Calculated density of states near the Fermi level, formation energy and band gap for crystals that contain germanium

These 9 crystals that contain germanium are listed with their density of states near the Fermi level, formation energy and band gap, which we calculated with PBEsol in ABINIT 10.8.3. The formula alone gives the mean atomic mass. It does not depend on the calculations. With PBEsol, calculated band gaps tend to come out smaller than the measured values.

| crystal | DOS within 0.2 eV of the Fermi level (states/eV per atom) | mean atomic mass (u) | formation energy (eV/atom) | band gap (eV) |
|---|---|---|---|---|
| SnGeSiC (P3m1) | 0.071 | 57.9 | 0.386 | 0.0 |
| Ge3SnPb2 (I-4m2) | 0.136 | 125.2 | 0.206 | 0.0 |
| Si3Ge2C (P3m1) | 0.138 | 40.3 | 0.321 | 0.0 |
| Cu2GeTe3 (Imm2) | 0.183 | 97.1 | -0.046 | 0.0 |
| ZrSi3Ge2C2 (P3m1) | 0.335 | 43.1 | 0.099 | 0.0 |
| SiGePbC (R3m) | 0.373 | 80.0 | 0.281 | 0.0 |
| ZrHfGeN (R3m) | 0.412 | 89.1 | -1.231 | 0.0 |
| ScRhGe (P-62m) | 0.413 | 73.5 | -1.036 | 0.0 |
| Ti3Co3SiGe2 (P-6) | 0.777 | 54.9 | -0.725 | 0.0 |

- SnGeSiC has the highest formation energy in the table, 0.386 eV/atom, while ZrHfGeN has the lowest, -1.231 eV/atom.
- As the density of states near the Fermi level goes up, the formation energy mostly goes down.
- Compare SiGePbC and Cu2GeTe3. The density of states near the Fermi level of SiGePbC is higher (0.373 states/eV per atom against 0.183 states/eV per atom), but its formation energy is higher (0.281 eV/atom against -0.046 eV/atom).
- Averaged over the 4 crystals that contain carbon, the formation energy is 0.272 eV/atom, against -0.566 eV/atom for the rest.